Table of density, volume per atom and formation energy: crystals of space group Pm that contain phosphorus

Here are the density, volume per atom and formation energy of 14 crystals of space group Pm that contain phosphorus. None of these values is taken from experiment: each comes from my own PBE calculation in VASP.

| crystal | density (g/cm³) | volume per atom (Å³) | formation energy (eV/atom) |
|---|---|---|---|
| Cs2AsPH4O8 | 3.2 | 16.1 | -1.6103 |
| FeNiP | 7.3 | 11.1 | -0.5074 |
| AlGaIn2P4 | 4.0 | 23.5 | -0.3523 |
| Al2BP3 | 2.5 | 17.6 | -0.3493 |
| Al2Ga6Sb2AsP5 | 4.2 | 23.3 | -0.3253 |
| Al4Ga2Sb3As2P | 4.2 | 26.2 | -0.2775 |
| Al2InBP4 | 3.2 | 19.5 | -0.2748 |
| Ga3In3SbP5 | 4.6 | 25.0 | -0.2347 |
| K4Si9Sn3P12 | 2.7 | 25.1 | -0.2300 |
| GaIn5SbAs4P | 5.2 | 29.2 | -0.1991 |
| GaAuAsP | 6.9 | 22.5 | -0.0576 |
| In5BSbAs4P | 5.3 | 27.2 | 0.0104 |
| AlSb3As2P2 | 5.2 | 24.1 | 0.0109 |
| SiGeSn4P8 | 3.7 | 26.3 | 0.1929 |

Crystals with a higher formation energy mostly have a larger volume per atom as well. Not every pair follows this. For GaAuAsP the formation energy is -0.0576 eV/atom and for Al4Ga2Sb3As2P it is -0.2775 eV/atom, so GaAuAsP has the higher formation energy, yet the volume per atom of GaAuAsP, 22.5 Å³, is smaller than that of Al4Ga2Sb3As2P, 26.2 Å³. The volume per atom ranges from 11.1 Å³ for FeNiP up to 29.2 Å³ for GaIn5SbAs4P. Split into two groups, the table gives a mean volume per atom of 25.8 Å³ for the 6 crystals that contain antimony and 20.2 Å³ for all others.